Computed density of states near the Fermi level and work function across films with (111) faces

All 14 films with (111) faces in the table were run with PBE in VASP, and the columns give density of states near the Fermi level and work function. All calculations start from structures already relaxed with PBEsol.

```
crystal	crystal structure	film	DOS within 0.2 eV of the Fermi level (states/eV per atom)	work function (eV)
La3Mg(111)	Cu3Au type	5.8 Å	1.523	3.11
Ta(111)	bcc	4.7 Å	0.978	3.71
Mo(111)	–	10 Å, Mo at the surface	0.740	3.99
Al3Cu(111)	Cu3Au type	6.7 Å	0.406	4.11
Al2Pt(111)	antifluorite	10.2 Å	0.420	4.19
W(111)	Pm-3n	6.9 Å	1.008	4.40
NiSi2(111)	–	9 Å, Si at the surface	0.323	4.47
ScIr3(111)	–	9 Å, Sc at the surface	1.005	4.52
Mn3Ge(111)	Cu3Au type	6.2 Å	1.291	4.55
Cu(111)	fcc	10.3 Å	0.313	4.80
GaFe3(111)	Cu3Au type	8.3 Å	0.953	4.81
MnNi3(111)	Cu3Au type	6.1 Å	1.310	4.81
ScTiIr6(111)	–	9 Å, Ti at the surface	1.159	4.89
TiPt3(111)	Cu3Au type	9.0 Å	0.494	5.23
```

- The highest density of states near the Fermi level in the table belongs to La3Mg(111) at 1.523 states/eV per atom, and the lowest to Cu(111) at 0.313 states/eV per atom.
- For these crystals, knowing the work function tells you little about the density of states near the Fermi level.
- Cu(111) and MnNi3(111) have nearly the same work function (4.80 eV and 4.81 eV), yet their density of states near the Fermi level differs clearly, 0.313 states/eV per atom against 1.310 states/eV per atom.